### Table of lattice parameter a and density for crystals of space group P-3m1 that contain palladium

The table below lists lattice parameter a and density for 6 crystals of space group P-3m1 that contain palladium. These are calculated values, obtained with LDA using Quantum ESPRESSO. The average atomic mass is just a consequence of the composition, so it is not an output of the calculations.

| crystal | mean atomic mass (u) | a (Å) | density (g/cm³) |
|---|---|---|---|
| InAuPd2 | 131 | 2.9665 | 13.45 |
| Co2PdSi6 | 44 | 3.7543 | 5.49 |
| Al3Pd2 | 59 | 4.1662 | 6.34 |
| Na2PdC2 | 35 | 4.3518 | 3.45 |
| Cd3Pd2 | 110 | 4.4292 | 9.96 |
| In3Pd2 | 111 | 4.4745 | 9.76 |

The density does not say much about the lattice parameter a here. The two do not follow any clear pattern. Of all the entries, In3Pd2 comes out with the largest lattice parameter a (4.4745 Å) and InAuPd2 with the smallest (2.9665 Å).

Keep in mind that volumes from LDA tend to be slightly smaller than measured, which makes the densities slightly too high.